Calculated band gaps for crystals with the rock-salt structure

Calculations with PBE in FLEUR MaX-R8.1 gave the band gaps listed here. The table holds 10 crystals with the rock-salt structure. The crystal structures were relaxed beforehand with r2SCAN. Note on the mass column: it is taken from the formula, not from the calculations.

| crystal | mean atomic mass (u) | band gap (eV) |
|---|---|---|
| RbBr | 82.7 | 4.285 |
| CsI | 129.9 | 3.919 |
| ZrC | 51.6 | 0.000 |
| GeS | 52.3 | 0.000 |
| RbI | 106.2 | 3.845 |
| PbSe | 143.1 | 0.367 |
| RbCl | 60.5 | 4.958 |
| TiN | 30.9 | 0.000 |
| MgO | 20.2 | 4.854 |
| HfC | 95.3 | 0.000 |

In this table, band gap and mean atomic mass show no clear relation. The band gap falls down the group in RbCl 4.958 eV, RbBr 4.285 eV, RbI 3.845 eV. There is no step where it rises. The mean band gap is 4.363 eV for the 3 crystals that contain rubidium, and 1.306 eV for the others.